## Computed maximum atomic spin moment and Fermi velocity for crystals that contain cobalt

For 8 crystals that contain cobalt, the table gives the maximum atomic spin moment and Fermi velocity as calculated with PBEsol in GPAW. The calculations use structures previously relaxed with PBE.

| crystal | max. spin moment of an atom (μB) | mean Fermi velocity (×10⁵ m/s) |
|---|---|---|
| Al2CoRh (P4/mmm) | 0.165 | 3.353 |
| TiCoRuW (P4mm) | 0.689 | 3.227 |
| CoNiRu2 (P-6m2) | 1.014 | 3.291 |
| CdCo2Hg (Heusler) | 1.113 | 1.359 |
| CoRu2Mo (P-6m2) | 1.339 | 3.497 |
| Co3Cu (P-6m2) | 1.655 | 2.762 |
| Co2Ag (CdI2 type) | 1.741 | 4.209 |
| Mn2CoPd (P4/mmm) | 3.399 | 3.333 |

In the table, the largest maximum atomic spin moment belongs to Mn2CoPd (3.399 μB) and the smallest maximum atomic spin moment to Al2CoRh (0.165 μB). For these crystals, maximum atomic spin moment and Fermi velocity are not clearly related.